Computed density and mean nearest-neighbour distance of selected crystals that contain scandium

Calculated values of density and mean nearest-neighbour distance are given below for 12 crystals that contain scandium. All were obtained with rev-vdW-DF2 in VASP.

```
crystal       structure  density (g/cm³)  mean nearest-neighbour distance (Å)
ScHfN2           P4/mmm             9.19                                 2.25
ScB7N8             Imm2             2.51                                 1.50
ScBN2               R3m             3.48                                 1.71
ScInGe2Te5        P-3m1             5.98                                 2.88
Sc2Ge3Te4Se2        R3m             5.52                                 2.77
Sc2GaBN4           Pmm2             3.36                                 1.76
CsScBr2Cl        P4/mmm             4.15                                 2.85
ThScAs2          P4/mmm             7.24                                 2.89
Sc6In2O           Fm-3m             4.81                                 2.42
Sc2GeS             R-3m             4.22                                 2.67
ScB3N4            P-6m2             2.56                                 1.66
Sc3InB            Pm-3m             4.28                                 2.52
```

For ScHfN2, a density of 9.19 g/cm³ is obtained, the highest in the table. The lowest, 2.51 g/cm³, is obtained for ScB7N8. The mean nearest-neighbour distance and the density tend to rise together, with a larger mean nearest-neighbour distance usually accompanied by a higher density. An exception is seen for CsScBr2Cl and ScHfN2: CsScBr2Cl has the larger mean nearest-neighbour distance of the two (2.85 Å against 2.25 Å), yet its density is lower (4.15 g/cm³ against 9.19 g/cm³). Although the mean nearest-neighbour distance is almost equal for CsScBr2Cl and ThScAs2 (2.85 Å against 2.89 Å), the density differs clearly, at 4.15 g/cm³ and 7.24 g/cm³.